For 17 crystals of space group Cm, the table gives the density and mean nearest-neighbour distance as calculated with MACE-MPA-0+D3(BJ) in MACE 0.3.16. The column for mean atomic mass comes from the formula alone.

| crystal | density (g/cm³) | mean nearest-neighbour distance (Å) | mean atomic mass (u) |
|---|---|---|---|
| W2Se3S | 8.9 | 2.481 | 106 |
| Ba2ZrHf3Sn2O12 | 7.5 | 2.169 | 67 |
| GaInAsN | 5.7 | 2.138 | 68 |
| Y2Sc3InN6 | 5.7 | 2.281 | 43 |
| Ga2In2Te2SeS | 5.3 | 2.555 | 92 |
| Hf2TiSnS8 | 5.1 | 2.497 | 65 |
| Mg3Cd3Te5Se | 4.7 | 2.740 | 94 |
| La4C4S3O | 4.7 | 2.157 | 60 |
| Mg2SiSnO6 | 4.5 | 1.877 | 29 |
| MgZn2Be2O5 | 4.3 | 1.764 | 25 |
| Al3GaSbAs3 | 4.3 | 2.471 | 62 |
| Mg4I5Br3 | 4.2 | 2.789 | 81 |
| Mg3CdO4 | 4.0 | 1.995 | 31 |
| Al3SbAsP | 3.6 | 2.417 | 51 |
| NaLiY2S4 | 3.4 | 2.661 | 42 |
| Ti2Si2SN4O | 3.3 | 1.786 | 26 |
| KNO2 | 1.9 | 1.651 | 21 |

The table places Mg4I5Br3 at one end of the mean nearest-neighbour distance range, with 2.789 Å, and KNO2 at the other, with 1.651 Å. Crystals with a higher mean atomic mass mostly have a larger mean nearest-neighbour distance as well. One departure is seen for GaInAsN, whose mean atomic mass of 68 u is higher than the 42 u of NaLiY2S4, while its mean nearest-neighbour distance of 2.138 Å is smaller than the 2.661 Å of NaLiY2S4.